Maximum shift of a host atom and maximum gap near the Fermi level for a set of silicon interstitials

For 7 silicon interstitials, the maximum shift of a host atom and maximum gap near the Fermi level were calculated with PBE, using VASP 6.6.1, and the results are collected in the following table.

```
crystal  crystal structure                                                                       defect  max. shift of a host atom (Å)  max. gap near the Fermi level (eV)
SiGeN2O                 Cm                                            Si interstitial, cell of 31 atoms                          1.889                               1.308
SiO2                    C2                                            Si interstitial, cell of 25 atoms                          1.535                               2.955
SiGe5N8                I-4                                            Si interstitial, cell of 29 atoms                          1.138                               1.058
Ga2SiO5               Pnma                                            Si interstitial, cell of 33 atoms                          0.905                               0.919
Si2GeN4                 Cc                                            Si interstitial, cell of 29 atoms                          0.798                               1.554
Si4SnC5               P3m1                                            Si interstitial, cell of 31 atoms                          0.329                               0.460
SiC                 P6_3mc  Si interstitial, +1.2% biaxial strain in the (0001) plane, cell of 33 atoms                          0.193                               0.313
```

If the crystals are compared pairwise, the one with the larger maximum shift of a host atom mostly also has the larger maximum gap near the Fermi level. Exceptions do occur. For the Si interstitial in SiGe5N8, a maximum shift of a host atom of 1.138 Å is found together with a maximum gap near the Fermi level of 1.058 eV, and for the Si interstitial in Si2GeN4, a maximum shift of a host atom of 0.798 Å together with a maximum gap near the Fermi level of 1.554 eV. Thus the Si interstitial in SiGe5N8 has the larger maximum shift of a host atom, but its maximum gap near the Fermi level is smaller.